# Results for crystals that contain zirconium: mean nearest-neighbour distance and density

Calculations with PET-OMat-S+D3(BJ) in UPET 0.3.1 provided the mean nearest-neighbour distance and density of 13 crystals that contain zirconium, which are listed in the table below. The column with the mean atomic mass is derived from the formula and not from any calculation.

```
crystal     structure  mean nearest-neighbour distance (Å)  density (g/cm³)  mean atomic mass (u)
ZrSnS4           P3m1                                2.569             4.18                  56.4
Zr3HfS8          C2/m                                2.549             4.51                  59.1
Zr2HfS6         P-31m                                2.541             4.70                  61.5
ZrO2         I4_1/amd                                2.074             4.74                  41.1
Zr3SnO8            Cm                                2.008             4.87                  43.4
ZrHfP2Cl2          Pm                                2.555             4.92                  67.1
Zr3SiO8         P-43m                                1.907             5.60                  35.8
ZrPtS4           P3m1                                2.472             5.70                  69.1
ZrHfSi2O8       I-4m2                                1.715             5.75                  37.8
ZrHf2Se2S4         Cm                                2.563             5.99                  81.6
ZrHf2Se6        P-3m1                                2.674             7.00                 102.4
ZrHfO4           P2_1                                2.083             7.94                  55.6
ZrHfNi2Sn2        R3m                                2.614             9.34                 104.1
```

The mean nearest-neighbour distance ranges from 1.715 Å for ZrHfSi2O8 to 2.674 Å for ZrHf2Se6. For most pairs of crystals, the one with the higher mean atomic mass also has the larger mean nearest-neighbour distance. ZrPtS4 and ZrSnS4 run against this tendency. ZrPtS4 has the higher mean atomic mass of the two (69.1 u and 56.4 u), while its mean nearest-neighbour distance is smaller (2.472 Å and 2.569 Å).